### Band gaps for a set of crystals that contain indium

This section reports the band gaps of 8 crystals that contain indium. The values were computed at the PBEsol level using FLEUR. Structural relaxation preceded these calculations and was done with r2SCAN. Unlike the other columns, the mean atomic mass comes from the formula alone.

```
crystal          structure  band gap (eV)  mean atomic mass (u)
La2Sc8AlInN12         C2/m            0.6                    39
In2SiF6              Fm-3m            3.7                    41
AlGaInN3              Imm2            1.3                    42
NbInO4                P2/c            3.2                    45
AlGa2InAs4           P-42m            0.4                    73
In3Ni2               P-3m1            0.0                    92
In2Cd3Ag3             Fmmm            0.0                   111
InSb           zinc blende            0.0                   118
```

Crystals with a larger band gap tend to have a lower mean atomic mass. The tendency does not hold for NbInO4 and La2Sc8AlInN12: NbInO4 has the larger band gap, 3.2 eV against 0.6 eV, but a higher mean atomic mass, 45 u against 39 u.